### Calculated defect formation energy and density of states near the Fermi level of point defects in crystals that contain zirconium

I used GPAW with r2SCAN to calculate the defect formation energy and density of states near the Fermi level of 10 point defects in crystals that contain zirconium. The table collects the results.

| crystal | crystal structure | defect | defect formation energy (eV) | DOS within 0.4 eV of the Fermi level (states/eV per atom) |
|---|---|---|---|---|
| Zr3Ta3Al2C4 | P-3m1 | Zr vacancy (6-fold site), cell of 35 atoms | 5.92 | 0.320 |
| Zr3Hf2CN4 | R3m | Zr vacancy (site 1 of 3), cell of 29 atoms | 5.16 | 0.248 |
| ZrHf3C2N2 | Pmm2 | Hf vacancy (site 3 of 3), cell of 31 atoms | 4.54 | 0.148 |
| Zr4Co7Si6 | Im-3m | Zr vacancy, cell of 33 atoms | 4.07 | 0.440 |
| ZrHfN2 | R-3m | C interstitial, cell of 29 atoms | 4.06 | 0.272 |
| Zr2HfCN2 | P3m1 | H interstitial, cell of 25 atoms | 1.54 | 0.280 |
| Zr2Ir | I4/mcm | Zr-on-Ir antisite, cell of 24 atoms | 1.20 | 1.046 |
| ZrAs2 | Pnma | As vacancy (8-fold site), cell of 23 atoms | -0.37 | 0.212 |
| Zr2TaC3 | P-3m1 | Zr-on-Ta antisite, cell of 24 atoms | -0.61 | 0.204 |
| Zr2CO | P4/mmm | O interstitial, cell of 33 atoms | -2.12 | 0.303 |

I see no clear relation between the density of states near the Fermi level and the defect formation energy in this table. For the crystals that contain carbon, 6 in all, the density of states near the Fermi level averages 0.251 states/eV per atom, while the others average 0.492 states/eV per atom.

The defects carry no charge, and each energy assumes that atoms are exchanged with the pure elements.